For 19 point defects in crystals that contain aluminium, the outward shift of the neighbours, maximum shift of a host atom and defect formation energy were calculated with MACE-MPA-0, using MACE, and are summarised in the table.

```
crystal      crystal structure                                                                                 defect  mean outward shift of neighbours (Å)  max. shift of a host atom (Å)  defect formation energy (eV)
Al2GaN3                     Cm                                      Al-on-Ga antisite (site 1 of 2), cell of 36 atoms                                  -0.1                           0.06                         -1.88
CrAl                    P4/nmm                                                           Cr vacancy, cell of 31 atoms                                   0.0                           0.09                          1.65
Al2CoNi3                  P4mm                                      Al-on-Ni antisite (site 1 of 3), cell of 24 atoms                                   0.1                           0.09                         -0.39
TiTa4Al18W                Cmmm                                   Al vacancy (next to 8 Al and 4 Ta), cell of 47 atoms                                   0.0                           0.13                          2.14
Al4SbAs3                    Cm  Al vacancy (site 4 of 4), +1.2% biaxial strain in the (10-10) plane, cell of 31 atoms                                  -0.2                           0.37                          2.38
Al3Cu3Ir2                 P3m1                                   Ir vacancy (next to 6 Al and 5 Cu), cell of 31 atoms                                   0.0                           0.32                          1.71
AlBAs2                   P-4m2                                                           As vacancy, cell of 31 atoms                                   0.1                           0.59                          1.98
La3Al3N2O6                  Cm                                     La vacancy (next to 1 N and 3 O), cell of 27 atoms                                   0.1                           0.32                          8.21
Al2Cu             antifluorite                                                           Al vacancy, cell of 23 atoms                                   0.0                           0.02                          1.76
Sc3AlN4                  Pm-3m                                    N vacancy (next to 2 Al and 4 Sc), cell of 31 atoms                                   0.1                           0.19                          2.40
Al2CoRh                 P4/mmm                                                    Rh-on-Co antisite, cell of 32 atoms                                   0.0                           0.04                         -0.96
Al4W                        Cm                                             Al vacancy (site 1 of 7), cell of 29 atoms                                   0.0                           0.29                          2.11
TaAlSiC                    R3m                                                           Ta vacancy, cell of 27 atoms                                   0.1                           0.64                          2.62
MgZnAl4O8                   Cm                                              O vacancy (site 4 of 8), cell of 27 atoms                                  -0.1                           0.41                          4.73
Al2Ga2SnO8                C2/m                                                           Al vacancy, cell of 38 atoms                                   0.2                           0.50                         12.44
GaAl3As4                  Amm2                                                    Al-on-Ga antisite, cell of 64 atoms                                   0.0                           0.02                         -0.26
Ti3Al5Co4                   Pm                                             Al vacancy (site 2 of 5), cell of 23 atoms                                   0.0                           0.51                          1.81
Zr3Hf3Al2N2               Amm2                                     Al-on-Hf antisite (14-fold site), cell of 30 atoms                                   0.0                           0.20                          1.75
Al2Ga2GeO8                  Cm                                              O vacancy (site 4 of 8), cell of 25 atoms                                  -0.1                           0.55                          5.50
```

Crystals with a larger maximum shift of a host atom tend to have a higher defect formation energy as well, though not without exceptions. An exception is seen for the As vacancy in AlBAs2 and the La vacancy in La3Al3N2O6: the As vacancy in AlBAs2 has the larger maximum shift of a host atom of the two (0.59 Å against 0.32 Å), yet its defect formation energy is lower (1.98 eV against 8.21 eV). The tendency is also broken by the Al vacancy in Ti3Al5Co4 and the N vacancy in Sc3AlN4: the maximum shift of a host atom is larger for the Al vacancy in Ti3Al5Co4 (0.51 Å) than for the N vacancy in Sc3AlN4 (0.19 Å), yet the defect formation energy of the Al vacancy in Ti3Al5Co4, 1.81 eV, is lower than the 2.40 eV found for the N vacancy in Sc3AlN4. At the ends of the range of the defect formation energy stand the Al vacancy in Al2Ga2SnO8 (12.44 eV) and the Al-on-Ga antisite in Al2GaN3 (-1.88 eV). Among the 4 crystals that contain oxygen, the defect formation energy averages 7.72 eV, against 1.25 eV among the others.

All defects are taken as neutral. Their energies refer to exchange of atoms with the pure elements.